## Tellurium-doped crystals compared by distance to the site's neighbours and change in volume per atom

The table lists the distance to the site's neighbours and change in volume per atom of 12 tellurium-doped crystals, calculated with PET-OMat-S+D3(BJ) in UPET 0.3.1.

| crystal | crystal structure | defect | mean distance to neighbours (Å) | change in volume (%) |
|---|---|---|---|---|
| WS2 | P6_3/mmc | Te-doped, cell of 24 atoms | 2.5676 | 3.46 |
| CaH2CClO3 | C2/m | Te-doped, cell of 32 atoms | 2.2704 | 3.20 |
| Ga3InS4 | P3m1 | Te-doped, cell of 32 atoms | 2.6167 | 2.95 |
| GaS | P6_3/mmc | Te-doped, cell of 32 atoms | 2.6037 | 2.89 |
| CaCl2 | fluorite | Te-doped, cell of 48 atoms | 3.0879 | 2.04 |
| GaAs | zinc blende | Te-doped, cell of 32 atoms | 2.6967 | 2.02 |
| ZnAg2SnS4 | I-42m | Te-doped, cell of 32 atoms | 2.7273 | 1.90 |
| Ga4Se3S | P3m1 | Te-doped, cell of 32 atoms | 2.6172 | 1.58 |
| InSe | P-6m2 | Te-doped, cell of 32 atoms | 2.8146 | 1.50 |
| Se | P3_221 | Te-doped, cell of 27 atoms | 2.6233 | 0.96 |
| ZrHf2Se6 | C2/m | Te-doped, cell of 54 atoms | 2.8638 | 0.60 |
| In3SbP2 | P3m1 | Te-doped, cell of 24 atoms | 2.8659 | 0.54 |

- As a rule, a larger change in volume per atom goes with a smaller distance to the site's neighbours in this table.
- Te-doped CaCl2 runs against this: its change in volume per atom is larger than that of Te-doped Se (2.04 % against 0.96 %), but its distance to the site's neighbours is larger (3.0879 Å against 2.6233 Å).
- Te-doped CaCl2 has the largest distance to the site's neighbours in the table (3.0879 Å), and Te-doped CaH2CClO3 has the smallest (2.2704 Å).